## Computed formation energy, volume per atom and band gap of selected crystals that contain silver

Using VASP 6.6.1 at the MS-PBEl level, we calculated the formation energy, volume per atom and band gap of 10 crystals that contain silver. The values are listed below. The mean atomic mass is determined by the formula and does not depend on the calculations.

```
crystal               structure  formation energy (eV/atom)  mean atomic mass (u)  volume per atom (Å³)  band gap (eV)
AgSiBO4                     I-4                      -1.967                    30                 11.51            2.8
YAgO2                  P6_3/mmc                      -2.277                    57                 16.77            2.7
Sr2AgAuO4                  C2/m                      -1.494                    68                 16.20            1.7
AlGa2Ag3O6                 C2/m                      -1.426                    49                 11.91            1.0
AgSnBO4                     I-4                      -1.364                    43                 13.77            0.8
Ga2CuAgSe4                  I-4                      -0.403                    78                 23.71            0.3
Ga2CuAgTe2Se2                C2                      -0.320                    91                 26.34            0.3
AgAu3                      Pmm2                      -0.034                   175                 17.05            0.0
InAg3                    I4/mmm                      -0.072                   110                 18.18            0.0
LaAgO3         cubic perovskite                      -1.480                    59                 13.60            0.0
```

Although the formation energy of Sr2AgAuO4 (-1.494 eV/atom) is almost equal to that of LaAgO3 (-1.480 eV/atom), their band gaps differ clearly, at 1.7 eV and 0.0 eV. If the crystals are compared in pairs, the one with the higher formation energy usually has the smaller band gap. Ga2CuAgSe4 and LaAgO3 go against this tendency. The formation energy is higher for Ga2CuAgSe4 (-0.403 eV/atom) than for LaAgO3 (-1.480 eV/atom), whereas the band gap of Ga2CuAgSe4, 0.3 eV, is larger than that of LaAgO3, 0.0 eV. The mean band gap is 1.5 eV among the 6 crystals that contain oxygen and 0.1 eV among the remainder.